### Computed estimated Vickers hardness and volume per atom of crystals that contain arsenic

This table covers 17 crystals that contain arsenic. Their estimated Vickers hardness and volume per atom were obtained from calculations with PBE in the unnamed plane-wave code.

| crystal | estimated Vickers hardness (GPa) | volume per atom (Å³) |
|---|---|---|
| AlGaAsN (Pmm2) | 7.54 | 16.5 |
| GaInAsN (I2_12_12_1) | 5.96 | 19.4 |
| Al2Ga2AsP3 (Fmm2) | 7.04 | 21.5 |
| Al3As2P (Imm2) | 6.36 | 22.6 |
| Ga5InAs3P3 (P31m) | 6.18 | 23.1 |
| Al6SbAs3P2 (Cm) | 5.80 | 23.5 |
| Ga3InAs2P2 (Fmm2) | 6.04 | 23.6 |
| Al2In2AsP3 (Cmm2) | 5.49 | 24.1 |
| AlGaIn2AsP3 (Cm) | 5.54 | 24.1 |
| Ga2In2AsP3 (Cmm2) | 5.58 | 24.3 |
| AlIn2AsP2 (P3m1) | 4.91 | 25.4 |
| Ga7Sb3As3P (P1) | 5.19 | 25.7 |
| Ga7Sb3As4 (R3) | 4.95 | 26.3 |
| GaIn3As2P2 (Fmm2) | 4.68 | 26.4 |
| Ga3InSb2As2 (Fmm2) | 4.45 | 28.3 |
| In6SbAs2P3 (P31m) | 3.83 | 29.0 |
| GaInSbAs (I2_12_12_1) | 3.99 | 29.7 |

The estimated Vickers hardness ranges from 3.83 GPa for In6SbAs2P3 to 7.54 GPa for AlGaAsN. Where the estimated Vickers hardness is higher, the volume per atom is usually smaller. Take Al3As2P and GaInAsN. The estimated Vickers hardness of Al3As2P is higher, 6.36 GPa against 5.96 GPa, but its volume per atom, 22.6 Å³, is larger than that of GaInAsN, 19.4 Å³.

The results say nothing about whether all of these crystals can be produced, and some are purely hypothetical.